## Results for films that contain nitrogen: minimum direct gap, ionisation energy and electron affinity

This table covers 9 films that contain nitrogen. The minimum direct gap, ionisation energy and electron affinity shown for each were computed with AM05, and the runs were done in SIESTA. All calculations start from structures relaxed with PBEsol.

```
crystal	crystal structure	film	minimum direct gap (eV)	ionisation energy (eV)	electron affinity (eV)
Si3N4(0001)	P6_3/m	7.3 Å	1.84	5.647	3.859
TaNO(001)	P2_1/c	10.2 Å	1.79	6.673	4.913
ScN(110)	rock salt	6.3 Å	1.03	3.026	2.186
In2AsN(11-20)	P3m1	7.7 Å	0.55	4.781	4.304
ScInN2(11-20)	P3m1	7.1 Å	1.61	4.390	2.885
HfNF(110)	half-Heusler	5.4 Å	2.94	4.772	2.000
Ga3AlN4(11-20)	P3m1	4.7 Å	1.54	5.409	3.868
AlGaB2N4(11-20)	P3m1	4.3 Å	1.58	4.885	3.330
MgSiN2(100)	Pna2_1	7.9 Å	2.36	4.580	2.296
```

The electron affinity spans from 2.000 eV for HfNF(110) to 4.913 eV for TaNO(001). Crystals with a higher ionisation energy mostly have a larger electron affinity as well, though the trend is not strict. The trend does not hold for Si3N4(0001) and In2AsN(11-20). With 5.647 eV against 4.781 eV, Si3N4(0001) has the higher ionisation energy, and still its electron affinity, at 3.859 eV, is smaller than that of In2AsN(11-20), at 4.304 eV. HfNF(110) and ScInN2(11-20) also go against the tendency. The ionisation energy of HfNF(110) is higher (4.772 eV against 4.390 eV), but its electron affinity (2.000 eV) is smaller than that of ScInN2(11-20) (2.885 eV). The ionisation energy of In2AsN(11-20) (4.781 eV) is close to that of HfNF(110) (4.772 eV), yet their electron affinity differs clearly, at 4.304 eV and 2.000 eV.